Computed formation energy, lattice parameter a and density for a set of crystals of space group Pmma that contain tin

The table lists the formation energy, lattice parameter a and density of 6 crystals of space group Pmma that contain tin, calculated with PBE in GPAW.

| crystal | formation energy (eV/atom) | a (Å) | density (g/cm³) |
|---|---|---|---|
| ZnCdSnO4 | -1.398 | 6.2450 | 6.434 |
| CuPdSn2 | -0.247 | 5.4516 | 8.412 |
| CuAuSn2 | -0.089 | 5.4459 | 9.528 |
| Si3Sn | 0.119 | 4.0009 | 3.546 |
| SiSn | 0.157 | 4.2113 | 4.412 |
| GeSn | 0.057 | 4.3708 | 5.300 |

Extremes of formation energy: maximum 0.157 eV/atom (SiSn), minimum -1.398 eV/atom (ZnCdSnO4). Crystals with a larger lattice parameter a tend to have a lower formation energy. An exception is SiSn: its lattice parameter a is larger than that of Si3Sn (4.2113 Å against 4.0009 Å), yet its formation energy is higher (0.157 eV/atom against 0.119 eV/atom).